## Ionisation energy, band gap and electron affinity for a set of films that contain gallium

This table gives calculated values of the ionisation energy, band gap and electron affinity for 9 films that contain gallium. The calculations used r2SCAN as implemented in VASP. The geometries come from an earlier relaxation with LDA.

```
crystal	crystal structure	film	ionisation energy (eV)	band gap (eV)	electron affinity (eV)
Ga2S3(110)	Imm2	13.7 Å	6.7	2.81	3.90
GaTlSe2(100)	I4/mcm	3.9 Å	5.7	1.25	4.46
GaAl3As4(010)	Cm	6.0 Å	5.7	1.21	4.45
GaAlAs2(010)	Cm	6.0 Å	5.6	1.16	4.46
AlGa4As3P2(11-20)	R3m	5.9 Å	5.4	0.48	4.93
Ga2In2As3P(11-20)	R3m	6.1 Å	5.2	0.51	4.71
GaIn2AsP2(010)	Imm2	12.2 Å	5.2	1.40	3.77
AlGa2Sb3(11-20)	P3m1	8.6 Å	4.8	0.81	4.02
Ga3SbAs2(10-10)	–	10 Å, Sb at the surface	4.3	0.43	3.82
```

The highest ionisation energy in the table belongs to Ga2S3(110) (6.7 eV), the lowest to Ga3SbAs2(10-10) (4.3 eV). Crystals with a larger band gap tend to have a higher ionisation energy as well. GaIn2AsP2(010) and GaAlAs2(010) go against this tendency. The band gap of GaIn2AsP2(010) is larger (1.40 eV against 1.16 eV), while its ionisation energy is lower: 5.2 eV against 5.6 eV. Likewise, the ionisation energy of AlGa2Sb3(11-20) is lower than that of AlGa4As3P2(11-20) (4.8 eV and 5.4 eV), even though AlGa2Sb3(11-20) has a larger band gap (0.81 eV and 0.48 eV).